Crystals that contain nickel: net spin moment per atom outside the frozen 4f shells and volume per atom

For 9 crystals that contain nickel, the net spin moment per atom outside the frozen 4f shells and volume per atom listed here come from calculations with PBE+U, carried out in VASP 6.6.1.

| crystal | structure | net moment per atom, without frozen 4f (μB) | volume per atom (Å³) |
|---|---|---|---|
| GdTb2In6Ni9 | P-62m | 0.415 | 17.6 |
| PrSm2NiO6 | Cmc2_1 | 0.300 | 14.8 |
| BaSmNi2O5 | P4/mmm | 0.333 | 13.2 |
| SmGdNi4B4 | P4/mmm | 0.795 | 12.4 |
| SrHoNi2O5 | P4/mmm | 0.000 | 12.3 |
| Li2TmNiO4 | P3_121 | 0.125 | 11.6 |
| Ho2NiRuO6 | P2_1/c | 0.000 | 11.4 |
| ErNiO3 | Pnma | 0.200 | 10.8 |
| DyCo3Ni4O12 | Im-3 | 0.100 | 9.7 |

The 3 crystals in the table that contain samarium have a mean net spin moment per atom outside the frozen 4f shells of 0.476 μB, compared with 0.140 μB for the rest. In most cases, the crystals with the larger net spin moment per atom outside the frozen 4f shells are also the ones with the larger volume per atom. The comparison between ErNiO3 and SrHoNi2O5 breaks the pattern. The net spin moment per atom outside the frozen 4f shells is 0.200 μB for ErNiO3 and 0.000 μB for SrHoNi2O5, but the volume per atom of ErNiO3, 10.8 Å³, is smaller than the 12.3 Å³ found for SrHoNi2O5. Another counterexample comes from SmGdNi4B4 and PrSm2NiO6. Although SmGdNi4B4 has a larger net spin moment per atom outside the frozen 4f shells (0.795 μB versus 0.300 μB), its volume per atom is smaller than that of PrSm2NiO6, at 12.4 Å³ against 14.8 Å³.